Sheets that contain selenium and their interlayer binding energy, mean nearest-neighbour distance and minimum direct gap

The table we put together listed the interlayer binding energy, mean nearest-neighbour distance and minimum direct gap of 6 sheets that contain selenium, all calculated with r2SCAN+rVV10 in VASP 6.6.1.

| crystal | form | binding energy of the two layers (J/m²) | mean nearest-neighbour distance (Å) | minimum direct gap (eV) |
|---|---|---|---|---|
| BiSbTe2Se | turned 180°, Te over Se | 0.292 | 3.0146 | 0.732 |
| PtSe2 | parallel, Se over Se | 0.177 | 2.5094 | 1.374 |
| InSe | parallel, Se over a hollow | 0.232 | 2.6455 | 1.519 |
| ZrSeS | turned 180°, S over Zr | 0.257 | 2.6082 | 1.484 |
| PtSeS | parallel, Se over Se | 0.324 | 2.4404 | 1.258 |
| Ge2BiSbSe5 | turned 180°, Se over Sb | 0.295 | 2.8037 | 0.561 |

For interlayer binding energy, the range ran from 0.177 J/m² for PtSe2 up to 0.324 J/m² for PtSeS. Crystals whose minimum direct gap was larger usually had an interlayer binding energy that was lower, with some exceptions. An exception we marked was InSe. Its minimum direct gap of 1.519 eV was larger than the 1.374 eV of PtSe2, but its interlayer binding energy of 0.232 J/m² came out higher than the 0.177 J/m² of PtSe2.